# Data on crystals of space group Immm: density and mean nearest-neighbour distance

Calculations with PET-OMat-S in UPET provided the density and mean nearest-neighbour distance for the 17 crystals of space group Immm in the following table. Mean atomic masses were obtained from the formulas, not from the calculations.

| crystal | mean atomic mass (u) | density (g/cm³) | mean nearest-neighbour distance (Å) |
|---|---|---|---|
| Cu2Pt | 107.4 | 13.5 | 2.6209 |
| GaIn2Te2Se | 105.6 | 6.3 | 2.9493 |
| CoRu3 | 90.5 | 11.3 | 2.4630 |
| Mn2Ru3 | 82.6 | 10.5 | 2.6025 |
| Ga4Mo | 75.0 | 7.1 | 2.4817 |
| Ta3NbO8 | 63.6 | 8.8 | 2.0260 |
| Hf3SiO8 | 57.6 | 8.3 | 1.9264 |
| Mn2FeCo | 56.2 | 8.3 | 2.4281 |
| Y2AlSi2 | 52.2 | 4.2 | 2.6903 |
| CoPd2Si6 | 48.9 | 5.4 | 2.3667 |
| Zr3HfO8 | 48.3 | 6.2 | 2.1040 |
| MgZnCd2F8 | 38.9 | 4.6 | 2.0700 |
| Mg3Cd2O5 | 37.8 | 5.5 | 2.1631 |
| Al2InN3 | 35.1 | 5.8 | 2.0566 |
| AlGa2N3 | 34.7 | 6.2 | 2.0837 |
| SiGe3O8 | 31.2 | 5.6 | 1.8463 |
| Sc3NiC4 | 30.2 | 4.4 | 1.8725 |

The mean nearest-neighbour distance ranges from 1.8463 Å for SiGe3O8 to 2.9493 Å for GaIn2Te2Se. Crystals with a higher mean atomic mass mostly have a larger mean nearest-neighbour distance as well. Compared with Mg3Cd2O5, Hf3SiO8 has the higher mean atomic mass (57.6 u against 37.8 u), but its mean nearest-neighbour distance, 1.9264 Å, is smaller than the 2.1631 Å of Mg3Cd2O5.